Computed with HSE06 (unnamed code): change in volume per atom and maximum gap near the Fermi level for 6 lutetium-doped crystals that contain oxygen.

```
crystal	crystal structure	defect	change in volume (%)	max. gap near the Fermi level (eV)
ZrSiO4	I4_1/amd	Lu-doped, cell of 48 atoms	1.2	6.370
LaAlO3	R-3c	Lu-doped, cell of 40 atoms	-0.7	5.758
Y2O3	C2/m	Lu-doped, cell of 30 atoms	-0.4	5.627
SrSc2O4	Cmcm	Lu-doped, cell of 42 atoms	1.1	4.496
CaWO4	I4_1/a	Lu-doped, cell of 24 atoms	-3.1	3.878
BaTiO3	Amm2	Lu-doped, cell of 40 atoms	-2.8	3.654
```

Where the maximum gap near the Fermi level is larger, the change in volume per atom is mostly larger as well. Compare Lu-doped LaAlO3 and Lu-doped SrSc2O4: the maximum gap near the Fermi level of Lu-doped LaAlO3 is larger (5.758 eV against 4.496 eV), while its change in volume per atom is smaller (-0.7 % against 1.1 %). The maximum gap near the Fermi level ranges from 3.654 eV for Lu-doped BaTiO3 to 6.370 eV for Lu-doped ZrSiO4.